The table below lists the lattice parameter b and mean nearest-neighbour distance of 8 crystals of space group P2_1/m that contain tin, as calculated with PBEsol in GPAW.

| crystal | b (Å) | mean nearest-neighbour distance (Å) |
|---|---|---|
| In2CuSn | 4.02 | 2.752 |
| Ge3Sn | 4.12 | 2.520 |
| GeSnO4 | 3.86 | 1.932 |
| NiPdSn2 | 3.85 | 2.566 |
| CuPd2Sn | 4.47 | 2.656 |
| MgSn3O4 | 3.96 | 2.104 |
| CuAg2Sn | 4.55 | 2.743 |
| Ag2PdSn | 4.69 | 2.791 |

The largest lattice parameter b in the table is found for Ag2PdSn, at 4.69 Å, and the smallest lattice parameter b for NiPdSn2, at 3.85 Å. The lattice parameter b and the mean nearest-neighbour distance are seen to rise together in most cases, so that crystals with a larger lattice parameter b tend to show a larger mean nearest-neighbour distance. If CuPd2Sn is compared with In2CuSn, the tendency is seen to be reversed. The lattice parameter b of CuPd2Sn (4.47 Å) is larger than that of In2CuSn (4.02 Å), whereas its mean nearest-neighbour distance (2.656 Å) is smaller than that of In2CuSn (2.752 Å).